This table gives the effective electron mass, minimum optical phonon frequency and volume per atom of 6 crystals that contain phosphorus, as obtained from PBE calculations carried out in VASP.

```
crystal,electron mass (mₑ),min. optical phonon at Γ (cm⁻¹),volume per atom (Å³)
B3PN2 (I-4m2),0.426,354,7.7
InP2N3 (Cm),0.278,144,14.8
AlBSbP (R3m),0.321,99,19.8
Ga2AsP (Cm),0.054,65,22.2
AlGa2In3P6 (P31m),0.108,65,23.6
NaCrP2S7 (C2),0.757,29,24.9
```

In most cases, a larger volume per atom goes together with a lower minimum optical phonon frequency.